For 11 aluminium-doped crystals, distance to the site's neighbours, substitution energy and change in volume per atom were calculated with PET-OMat-S, using UPET 0.3.1.

```
crystal     crystal structure                                                               defect  mean distance to neighbours (Å)  substitution energy (eV)  change in volume (%)
CoNiSi2                  Pmmm  Al-doped, −3.6% biaxial strain in the (100) plane, cell of 32 atoms                           2.6809                       2.3                   4.0
Co2NiRuSi8             P4/mmm                                           Al-doped, cell of 24 atoms                           2.5889                       2.0                   3.4
LiInSi2O6                C2/c                                           Al-doped, cell of 40 atoms                           1.7611                       1.6                   1.4
SiC                      Pmma                                           Al-doped, cell of 32 atoms                           1.9784                       0.0                   0.8
Si5Ge2                    R3m                                           Al-doped, cell of 42 atoms                           2.4518                       0.5                   0.6
W3MoSi8                  Cmmm                                           Al-doped, cell of 36 atoms                           2.6518                       0.1                   0.4
Mg2Hg                    Pnma                                           Al-doped, cell of 24 atoms                           3.0049                       0.8                  -0.5
Mg4GaBi                  R-3m                                           Al-doped, cell of 24 atoms                           3.0882                       0.5                  -0.7
Si8GeSn                   R3m                                           Al-doped, cell of 40 atoms                           2.4177                      -0.3                  -1.0
GeSn6C5                  P3m1                                           Al-doped, cell of 36 atoms                           1.9267                      -1.5                  -1.7
Si3SnC4                 P-43m                                           Al-doped, cell of 32 atoms                           2.0028                      -1.4                  -1.8
```

Change in volume per atom ranges from -1.8 % for Al-doped Si3SnC4 to 4.0 % for Al-doped CoNiSi2. Crystals with a larger change in volume per atom mostly have a higher substitution energy as well. Al-doped SiC does not fit this trend. Its change in volume per atom is larger than that of Al-doped Mg2Hg (0.8 % against -0.5 %), yet its substitution energy is lower (0.0 eV against 0.8 eV). 3 crystals here contain tin. Their change in volume per atom averages -1.5 %, against 1.2 % for the others. The defects are neutral. Their energies refer to atoms exchanged with the pure elements.